# Crystals that contain gallium: mean nearest-neighbour distance, effective electron mass and effective hole mass

Below are mean nearest-neighbour distance, effective electron mass and effective hole mass of 8 crystals that contain gallium. All values were calculated with LAK using VASP.

```
crystal	mean nearest-neighbour distance (Å)	electron mass (mₑ)	hole mass (mₑ)
GaAgSeS (I2_12_12_1)	2.4283	0.166	0.55
GaCuS2 (P3m1)	2.3264	0.273	0.88
LuGaO3 (P6_3/mmc)	2.0042	0.337	1.21
Ga3B2N5 (I-4m2)	1.7761	0.327	0.53
GaAs (zinc blende)	2.4930	0.055	0.13
GaBP2 (P-4m2)	2.1328	0.272	0.26
YSc2Ga2N5 (R3m)	2.2334	0.483	0.73
AlGaInAs3 (P3m1)	2.5167	0.069	0.16
```

As a rule, the entries with larger effective hole masses also show larger effective electron masses. GaAgSeS and Ga3B2N5 go against this: GaAgSeS has the larger effective hole mass (0.55 mₑ against 0.53 mₑ), yet its effective electron mass is smaller, 0.166 mₑ against 0.327 mₑ. The effective electron mass is largest for YSc2Ga2N5 at 0.483 mₑ and smallest for GaAs at 0.055 mₑ.